Results for crystals of space group R-3m that contain fluorine: band gap, lattice parameter a and density

This table gives calculated values of the band gap, lattice parameter a and density for 7 crystals of space group R-3m that contain fluorine. All values come from PBE+D4 calculations run in CP2K.

```
crystal    band gap (eV)  a (Å)  density (g/cm³)
KNaF2                6.0  3.558              2.6
RbNaF2               5.6  3.672              3.4
BaCdCl2F2            2.9  5.047              4.0
CsNaF2               5.4  3.826              4.0
Sr2NF                1.5  3.772              4.5
CaCdF4               4.2  3.881              4.6
BaHgCl2F2            1.9  5.339              4.7
```

If you compare the lattice parameter a and the density column, you will see that a larger lattice parameter a mostly goes with a higher density. BaCdCl2F2 and Sr2NF go against this tendency. The lattice parameter a is 5.047 Å for BaCdCl2F2 and 3.772 Å for Sr2NF, so it is larger for BaCdCl2F2, but the density of BaCdCl2F2 is lower: 4.0 g/cm³ compared with 4.5 g/cm³.